The unnamed code was used with r2SCAN to calculate the volume per atom, net spin moment per atom and density of 8 crystals that contain nickel. The table gives the results.

\begin{tabular}{lrrr}
\hline
crystal & volume per atom (Å³) & net moment per atom (μB) & density (g/cm³) \\
\hline
CsRbNi2Cl6 (P-6m2) & 25.95 & 0.400 & 3.51 \\
ZrNiF6 (Fm-3m) & 15.98 & 0.250 & 3.43 \\
Ba6Ni5O15 (R32) & 13.93 & 0.077 & 6.22 \\
NiAg (P4/mmm) & 13.79 & 0.220 & 10.03 \\
NiPt (P4/mmm) & 13.11 & 0.637 & 16.07 \\
MnNi2Ge (Heusler) & 11.99 & 1.089 & 8.48 \\
Fe5Co2Ni2Pt (P4mm) & 11.96 & 2.078 & 9.85 \\
MnFe3CoNi3 (Pmm2) & 11.55 & 2.021 & 8.22 \\
\hline
\end{tabular}

In most pairs of crystals, the one with the larger volume per atom has the smaller net spin moment per atom. CsRbNi2Cl6 is an exception. Its volume per atom is larger than that of Ba6Ni5O15, 25.95 Å³ against 13.93 Å³. Yet its net spin moment per atom is larger, 0.400 μB against 0.077 μB. The volume per atom is almost equal for MnNi2Ge (11.99 Å³) and Fe5Co2Ni2Pt (11.96 Å³). The net spin moment per atom is not: 1.089 μB for MnNi2Ge, 2.078 μB for Fe5Co2Ni2Pt.

Some of these crystals exist only on paper. Calculations of this kind do not show which can be made.